Using VASP, I obtained the density, density of states at the Fermi level and lattice parameter a of 8 crystals of space group R3m that contain phosphorus at the PBEsol level. These calculated values are listed in the table.

```
crystal     density (g/cm³)  DOS at the Fermi level (states/eV per atom)  a (Å)
InTlPN                  7.2                                        0.194  3.843
Zn2Pb2As3P              6.5                                        0.128  4.151
Be2Pb2As3P              6.3                                        0.122  3.960
Mg2Pb2As3P              5.3                                        0.120  4.328
InBP2                   4.4                                        0.089  3.629
In2SbP                  5.3                                        0.040  4.379
Al2BiP                  4.8                                        0.032  4.157
Ga2SbP                  5.0                                        0.032  4.083
```

Crystals with a higher density tend to have a higher density of states at the Fermi level as well, although the trend is not strict. This does not hold for Ga2SbP and InBP2. Although Ga2SbP has the higher density (5.0 g/cm³ against 4.4 g/cm³), its density of states at the Fermi level (0.032 states/eV per atom) is lower than that of InBP2 (0.089 states/eV per atom).

I note that such calculations cannot tell whether each of these crystals can actually be made, and some exist only as hypothetical structures.